Films that contain cobalt: work function and density of states near the Fermi level

The table lists the work function and density of states near the Fermi level of 17 films that contain cobalt. All values were calculated with PBEsol in Quantum ESPRESSO.

```
crystal            crystal structure                     film  work function (eV)  DOS within 0.2 eV of the Fermi level (states/eV per atom)
MnFeCo(100)                     I4mm                    7.0 Å               4.062                                                      1.247
Sc3CoC4(100)                    Immm                    8.5 Å               3.936                                                      0.592
ZnCoAsBr(11-20)                  R3m                    3.5 Å               4.625                                                      0.604
FeCo2WP2(100)                 Pmn2_1                    5.4 Å               4.872                                                      0.943
MnBe2Co(110)                 Heusler                    5.6 Å               5.009                                                      0.668
CoNiGe2(010)                  Pmn2_1                   15.8 Å               4.741                                                      0.661
Ti2CoCuSb2(11-20)                R3m                    6.3 Å               4.362                                                      0.770
Co4SiGe(010)                  P2_1/m                    7.4 Å               4.916                                                      1.054
BaCoNiAs2(100)                 I-4m2                    5.9 Å               3.225                                                      0.595
FeCoB2(010)                   Pmc2_1                    3.9 Å               4.723                                                      0.924
Co2PtIrSi4(010)                    –  12 Å, Ir at the surface               4.962                                                      0.343
SrCo2P2(101)                  I4/mmm                   10.6 Å               4.449                                                      0.622
CoNi(001)                      Fd-3m                    6.9 Å               4.874                                                      1.280
CoCu3Sn4(10-10)                P-3m1                   10.4 Å               4.309                                                      0.569
AlGaCo2(110)                       –   8 Å, Al at the surface               4.954                                                      0.726
FeCo4(110)                    I4/mmm                    6.9 Å               4.746                                                      1.137
CoSi(110)                  CsCl type                    7.8 Å               4.925                                                      0.701
```

No clear connection between the density of states near the Fermi level and the work function appeared in these data.